Calculations with r2SCAN+D3(BJ) in the unnamed code were carried out for 14 iodine-doped crystals that contain sulfur, and the resulting change in volume per atom and distance to the site's neighbours are collected in the table.

| crystal | crystal structure | defect | change in volume (%) | mean distance to neighbours (Å) |
|---|---|---|---|---|
| Bi3Te2S | P-3m1 | I-doped, cell of 36 atoms | 2.9 | 3.24 |
| Cd2SeS | P-4m2 | I-doped, cell of 32 atoms | 3.6 | 3.01 |
| Zr2TeSe2S | P3m1 | I-doped, cell of 48 atoms | −0.3 | 2.98 |
| CdS | wurtzite | I-doped, cell of 48 atoms | 2.4 | 2.98 |
| HfSnSe2S2 | P3m1 | I-doped, cell of 24 atoms | 2.9 | 2.96 |
| Hf2TeSe2S | P3m1 | I-doped, cell of 24 atoms | −0.3 | 2.93 |
| HfSeS | P-3m1 | I-doped, cell of 48 atoms | 0.7 | 2.93 |
| Hf4TaTe4S6 | P-3m1 | I-doped, cell of 60 atoms | 0.0 | 2.92 |
| Sb2AsS2 | C2/m | I-doped, cell of 30 atoms | 3.1 | 2.92 |
| HfS3 | P2_1/m | I-doped, cell of 32 atoms | 1.3 | 2.89 |
| GaS | P6_3/mmc | I-doped, cell of 32 atoms | 2.9 | 2.81 |
| Cu2ZnSnS4 | I-4 | I-doped, cell of 32 atoms | 3.1 | 2.81 |
| MoS2 | R3m | I-doped, cell of 48 atoms | 2.4 | 2.77 |
| AlS | P6_3mc | I-doped, cell of 48 atoms | 1.4 | 2.76 |

When only the 4 crystals that contain tellurium are considered, the mean change in volume per atom is 0.6 %. The rest average 2.4 %. No clear relation between change in volume per atom and distance to the site's neighbours is seen in this table.